Crystals that contain silicon, calculated density and mean nearest-neighbour distance

Below are 10 crystals that contain silicon with their density and mean nearest-neighbour distance. All values were calculated with PBEsol using VASP.

```
crystal             density (g/cm³)  mean nearest-neighbour distance (Å)
Hf2WMoSi4 (Pmm2)                9.9                                 2.63
TiAgSi2 (P4/nmm)                5.9                                 2.63
ScZrHf2Si2Ge2 (Pm)              8.2                                 2.61
Ti2Si3Ge (P2/c)                 4.9                                 2.54
Ti3VSi4 (Pm)                    4.5                                 2.45
CdSiO3 (R-3)                    6.0                                 1.87
MgHgSi2O6 (R3)                  6.3                                 1.86
Ti3SiO8 (Immm)                  4.3                                 1.85
HfSiO4 (P-3m1)                  3.4                                 1.74
Si3C5 (P3m1)                    3.3                                 1.73
```

As a rule, a larger mean nearest-neighbour distance goes with a higher density, though not in every case. Ti2Si3Ge and MgHgSi2O6 do not fit. The mean nearest-neighbour distance is larger for Ti2Si3Ge (2.54 Å against 1.86 Å), while the density of Ti2Si3Ge is lower (4.9 g/cm³ against 6.3 g/cm³). Averaged over the 3 crystals that contain hafnium, the density is 7.2 g/cm³. For the remaining crystals it is 5.0 g/cm³. The highest density in the table belongs to Hf2WMoSi4 (9.9 g/cm³), the lowest to Si3C5 (3.3 g/cm³).